Calculated values (MACE-MPA-0, MACE) of the mean nearest-neighbour distance and surface energy are listed for 12 films that contain niobium.

| crystal | crystal structure | film | mean nearest-neighbour distance (Å) | surface energy (J/m²) |
|---|---|---|---|---|
| Li2NbSbO6(010) | Amm2 | 10.0 Å | 1.93 | 0.204 |
| NbVO5(010) | Cm | 7.4 Å | 1.76 | 0.419 |
| LaNbO4(001) | I4_1/a | 14.7 Å | 1.98 | 0.682 |
| TiNb3O8(010) | Cmmm | 10.4 Å | 1.97 | 0.698 |
| Na2TaNbO6(11-20) | R-3 | 8.2 Å | 2.01 | 1.016 |
| TiNbGe4(110) | F222 | 6.5 Å | 2.59 | 1.461 |
| NbRuSb(110) | half-Heusler | 4.4 Å | 2.58 | 1.567 |
| HfNbN2(010) | C2/m | 4.6 Å | 2.10 | 2.168 |
| Nb2WCN2(11-20) | P3m1 | 5.9 Å | 2.08 | 2.239 |
| Nb3Mo4(001) | C2/m | 14.2 Å | 2.73 | 2.820 |
| TaNbC(11-20) | P3m1 | 9.3 Å | 2.14 | 2.929 |
| Ta2NbC3(10-10) | P-3m1 | 5.4 Å | 2.06 | 3.007 |

Crystals with a larger mean nearest-neighbour distance mostly have a higher surface energy as well. This does not hold for TiNbGe4(110) and Ta2NbC3(10-10). The mean nearest-neighbour distance of TiNbGe4(110), 2.59 Å, exceeds the 2.06 Å of Ta2NbC3(10-10), but the surface energy of TiNbGe4(110) is lower: 1.461 J/m² against 3.007 J/m². The 5 crystals that contain oxygen have a mean surface energy of 0.604 J/m², the others one of 2.313 J/m². Of all entries, Ta2NbC3(10-10) has the highest surface energy and Li2NbSbO6(010) the lowest: 3.007 J/m² and 0.204 J/m².